## Crystals of four elements: volume per atom and density

For 16 crystals of four elements, I calculated the volume per atom and density with PBEsol in VASP. The results are in the table below.

<table>
<tr><th>crystal</th><th>volume per atom (Å³)</th><th>density (g/cm³)</th></tr>
<tr><td>Sc2AlIn3N6 (P2/m)</td><td>11.50</td><td>6.57</td></tr>
<tr><td>ScInAg2S4 (P2/m)</td><td>22.94</td><td>4.56</td></tr>
<tr><td>GaInAsP (P-4m2)</td><td>23.96</td><td>5.03</td></tr>
<tr><td>Ni4CuPdSn2 (R-3m)</td><td>13.20</td><td>10.10</td></tr>
<tr><td>ZrTiGe2O6 (P4/mmm)</td><td>12.58</td><td>5.02</td></tr>
<tr><td>Ta2Al12WMo (Pmmm)</td><td>15.23</td><td>6.58</td></tr>
<tr><td>ScSn2BiO6 (P4/mmm)</td><td>14.00</td><td>6.97</td></tr>
<tr><td>ZrTi2VN4 (P2/m)</td><td>9.79</td><td>6.23</td></tr>
<tr><td>La2Zn6Si3Pb (P-6m2)</td><td>19.05</td><td>6.98</td></tr>
<tr><td>Zr2MnMoB8 (Pmmm)</td><td>9.12</td><td>6.37</td></tr>
<tr><td>Y2TaNbO8 (P1)</td><td>11.73</td><td>6.84</td></tr>
<tr><td>NiAg4AuSn2 (P-4m2)</td><td>17.25</td><td>11.12</td></tr>
<tr><td>Sc2GaIn3N6 (C2/m)</td><td>11.62</td><td>7.00</td></tr>
<tr><td>Cs2Y2S3O (Pm)</td><td>25.94</td><td>4.45</td></tr>
<tr><td>AuAsP2O7 (C2)</td><td>12.73</td><td>5.29</td></tr>
<tr><td>ScNi2Se3F (P-6m2)</td><td>15.17</td><td>6.54</td></tr>
</table>

At 25.94 Å³, the volume per atom of Cs2Y2S3O is the largest in the table. That of Zr2MnMoB8, at 9.12 Å³, is the smallest. As far as this table shows, the volume per atom gives no clear indication of the density. Density, in g/cm³, is 1.6605 times the mean atomic mass in u divided by the volume per atom in Å³. Averaged over the 3 crystals that contain zirconium, the volume per atom is 10.50 Å³. For the remaining crystals it is 16.49 Å³.